The following table lists 10 crystals of space group R-3m that contain antimony together with their elastic constant C12 and elastic constant C33, values that were obtained from PET-MAD-S 1.6 calculations carried out in UPET.

<table>
<tr><th>crystal</th><th>C12 (GPa)</th><th>C33 (GPa)</th></tr>
<tr><td>LiSbTe2</td><td>17.47</td><td>47.2</td></tr>
<tr><td>Ga2SbF</td><td>92.47</td><td>89.2</td></tr>
<tr><td>CdAg4Sb2</td><td>87.41</td><td>64.1</td></tr>
<tr><td>Mg4AlSb</td><td>23.58</td><td>91.8</td></tr>
<tr><td>LiSbS2</td><td>28.40</td><td>68.1</td></tr>
<tr><td>LiSbSe2</td><td>22.80</td><td>62.2</td></tr>
<tr><td>Ca4GaSb</td><td>21.29</td><td>50.9</td></tr>
<tr><td>V3BiSb</td><td>103.62</td><td>176.5</td></tr>
<tr><td>LiAg4Sb2</td><td>55.74</td><td>51.7</td></tr>
<tr><td>CaGa2Sb2</td><td>25.00</td><td>61.4</td></tr>
</table>

Of all the crystals listed, V3BiSb shows the highest elastic constant C12 (103.62 GPa), while the lowest elastic constant C12 belongs to LiSbTe2 (17.47 GPa). In most cases, a crystal whose elastic constant C12 is higher than that of another also has the higher elastic constant C33 of the two, though some pairs depart from this pattern.

The comparison between CdAg4Sb2 and Mg4AlSb does not fit this picture. The elastic constant C12 of CdAg4Sb2 is 87.41 GPa, higher than the 23.58 GPa of Mg4AlSb, but the elastic constant C33 of CdAg4Sb2 is lower, at 64.1 GPa compared with 91.8 GPa. The comparison of LiAg4Sb2 with LiSbSe2 gives a further exception. Here the higher elastic constant C12 belongs to LiAg4Sb2 (55.74 GPa, against 22.80 GPa for LiSbSe2), while the elastic constant C33 of LiAg4Sb2, at 51.7 GPa, is lower than the 62.2 GPa found for LiSbSe2. A steady decline in the elastic constant C12 is found along LiSbS2 28.40 GPa, LiSbSe2 22.80 GPa, LiSbTe2 17.47 GPa, where one element is exchanged for the next one down its group.